Change in volume per atom and maximum gap near the Fermi level of point defects in crystals that contain boron

Below are 12 point defects in crystals that contain boron with their change in volume per atom and maximum gap near the Fermi level, all computed with PBEsol using Quantum ESPRESSO 7.5.

| crystal | crystal structure | defect | change in volume (%) | max. gap near the Fermi level (eV) |
|---|---|---|---|---|
| BaAlBO3F2 | P-62c | K-doped, cell of 48 atoms | 0.9 | 6.221 |
| K3Ta3B2O12 | P-62m | Si-doped, cell of 40 atoms | 2.1 | 2.862 |
| Al3BN4 | P-42m | Be-doped, +2.4% biaxial strain in the (001) plane, cell of 32 atoms | −1.5 | 2.811 |
| GaPbBO4 | Pnma | Ge-doped, cell of 28 atoms | −3.2 | 2.537 |
| RbMgBO3 | P6_3/mmc | Ge-doped, cell of 36 atoms | 5.0 | 2.485 |
| LaB2ClO4 | P-1 | Ge-doped, cell of 32 atoms | 3.3 | 1.969 |
| NaCaBO3 | C2/c | 16.7% Cl | 21.8 | 1.942 |
| AlBN2 | P-4m2 | Si-doped, cell of 32 atoms | 5.7 | 1.399 |
| AlGaB4N6 | Pm | Si-doped, cell of 24 atoms | 4.2 | 1.272 |
| BP | zinc blende | S-doped, cell of 54 atoms | −0.1 | 1.054 |
| SiB3 | Imma | Ge-doped, cell of 32 atoms | 3.2 | 0.915 |
| GaBAsP | R3m | Zn-doped, −1.2% biaxial strain in the (0001) plane, cell of 28 atoms | 0.4 | 0.348 |

The largest change in volume per atom belongs to NaCaBO3 with 16.7% Cl, at 21.8 %, and the smallest change in volume per atom to Ge-doped GaPbBO4, at −3.2 %. A plot of maximum gap near the Fermi level against change in volume per atom for these crystals would show scatter rather than a trend.